### Formation energy and net spin moment per atom in a set of crystals of three elements

Using SIESTA with PBE, the formation energy and net spin moment per atom of 14 crystals of three elements were calculated, and they are listed in the following table. The column for mean atomic mass follows from the formula of each crystal and does not depend on the calculations.

| crystal | structure | formation energy (eV/atom) | net moment per atom (μB) | mean atomic mass (u) |
|---|---|---|---|---|
| AlGa2Fe9 | I4/mmm | -0.1140 | 1.649 | 56 |
| Mn2BiBr | P-6m2 | 0.0915 | 0.000 | 100 |
| Zn5CoO6 | Cm | -1.3632 | 0.254 | 40 |
| CoCu2Pt | P4mm | -0.0014 | 0.494 | 95 |
| Fe2CoPt | Pmm2 | -0.1384 | 1.970 | 91 |
| FeMo6Se8 | R-3 | -0.3932 | 0.248 | 84 |
| MnMoB2 | I4_1md | -0.5076 | 0.478 | 43 |
| Zr2FeCo3 | R-3m | -0.3158 | 0.529 | 69 |
| FeRu2Sn | Heusler | 0.0348 | 1.041 | 94 |
| ZnCr2O4 | I4_1/amd | -1.9696 | 0.000 | 33 |
| CrCo2Si | Heusler | -0.3149 | 1.000 | 49 |
| MnCoRh6 | P-6m2 | -0.0456 | 0.034 | 91 |
| YMn6Sn6 | P6/mmm | -0.1146 | 1.046 | 87 |
| CdIrO3 | Cmcm | -0.9329 | 0.120 | 71 |

The formation energy of Mn2BiBr, 0.0915 eV/atom, is the highest value in the table, and that of ZnCr2O4, -1.9696 eV/atom, is the lowest. The formation energy and the mean atomic mass tend to rise together: a higher formation energy usually goes with a higher mean atomic mass.

The tendency does not hold for AlGa2Fe9 and FeMo6Se8. Although the formation energy of AlGa2Fe9 is higher (-0.1140 eV/atom against -0.3932 eV/atom), its mean atomic mass is lower (56 u against 84 u). The tendency also fails for CrCo2Si and CdIrO3. Although CrCo2Si has the higher formation energy, -0.3149 eV/atom against -0.9329 eV/atom for CdIrO3, its mean atomic mass of 49 u is lower than that of CdIrO3, which is 71 u. A similar formation energy does not mean a similar mean atomic mass here: AlGa2Fe9 and YMn6Sn6 have -0.1140 eV/atom and -0.1146 eV/atom, but 56 u and 87 u. On average, the formation energy is -1.4219 eV/atom for the 3 crystals that contain oxygen and -0.1654 eV/atom for the rest.